**Crystals that contain sulfur: formation energy and mean nearest-neighbour distance**

Take 11 crystals that contain sulfur. Their formation energy and mean nearest-neighbour distance were worked out with PET-MAD-S 1.6 in UPET, and that is what the table shows.

```json
[
  {"crystal": "Sn3Se2S", "structure": "Cmmm", "formation energy (eV/atom)": -0.412, "mean nearest-neighbour distance (Å)": 2.955},
  {"crystal": "Sn2Pb2TeSeS2", "structure": "Pm", "formation energy (eV/atom)": -0.500, "mean nearest-neighbour distance (Å)": 2.815},
  {"crystal": "Cd2SeS", "structure": "P4/mmm", "formation energy (eV/atom)": -0.691, "mean nearest-neighbour distance (Å)": 2.781},
  {"crystal": "SrCd2S3", "structure": "Cmmm", "formation energy (eV/atom)": -1.102, "mean nearest-neighbour distance (Å)": 2.639},
  {"crystal": "Cd3Se2S", "structure": "Cm", "formation energy (eV/atom)": -0.782, "mean nearest-neighbour distance (Å)": 2.592},
  {"crystal": "NbInS4", "structure": "R-3m", "formation energy (eV/atom)": -0.682, "mean nearest-neighbour distance (Å)": 2.581},
  {"crystal": "Mg4Te2SeS", "structure": "Cm", "formation energy (eV/atom)": -1.281, "mean nearest-neighbour distance (Å)": 2.577},
  {"crystal": "NaInS2", "structure": "I-42d", "formation energy (eV/atom)": -1.097, "mean nearest-neighbour distance (Å)": 2.545},
  {"crystal": "GaGeSbS4", "structure": "I-4m2", "formation energy (eV/atom)": -0.252, "mean nearest-neighbour distance (Å)": 2.489},
  {"crystal": "GaCd2CuS4", "structure": "I-42m", "formation energy (eV/atom)": -0.762, "mean nearest-neighbour distance (Å)": 2.365},
  {"crystal": "CuAgHgGeS4", "structure": "I-4", "formation energy (eV/atom)": -0.356, "mean nearest-neighbour distance (Å)": 2.334}
]
```

In this table the formation energy and the mean nearest-neighbour distance don't show any clear relation to each other. GaGeSbS4 comes out with the highest formation energy in the table, −0.252 eV/atom, while Mg4Te2SeS has the lowest, −1.281 eV/atom.